# Distance to the site's neighbours and maximum gap near the Fermi level across gallium-doped crystals

Logged here are 7 gallium-doped crystals with their distance to the site's neighbours and maximum gap near the Fermi level, computed at the rVV10 level using the unnamed code.

| crystal | crystal structure | defect | mean distance to neighbours (Å) | max. gap near the Fermi level (eV) |
|---|---|---|---|---|
| PdGeS3 | C2/m | Ga-doped, cell of 30 atoms | 2.31 | 0.9 |
| HfS2 | CdI2 type | Ga-doped, cell of 27 atoms | 2.54 | 0.5 |
| GeSnSeS | Pm | Ga-doped, cell of 32 atoms | 2.55 | 0.6 |
| WMoSe4 | P-6m2 | Ga-doped, cell of 24 atoms | 2.63 | 0.4 |
| Ge2Sb2Te5 | P-3m1 | Ga-doped, cell of 36 atoms | 3.08 | 0.3 |
| ScGe2SbTe5 | P3m1 | Ga-doped, cell of 36 atoms | 3.08 | 0.4 |
| Bi2Se3 | R-3m | Ga-doped, cell of 35 atoms | 3.11 | 0.4 |

Of the crystals listed, Ga-doped Bi2Se3 has the largest distance to the site's neighbours, at 3.11 Å, whilst Ga-doped PdGeS3 has the smallest, at 2.31 Å. There is a general tendency in the table for a larger maximum gap near the Fermi level to go with a smaller distance to the site's neighbours, although it does not hold for every pair. It does not hold for Ga-doped Bi2Se3 against Ga-doped Ge2Sb2Te5: maximum gap near the Fermi level 0.4 eV against 0.3 eV, but distance to the site's neighbours 3.11 Å against 3.08 Å, so the distance to the site's neighbours of Ga-doped Bi2Se3 is larger. Splitting the table, the 3 crystals that contain sulfur average 2.47 Å in distance to the site's neighbours, and the rest average 2.98 Å.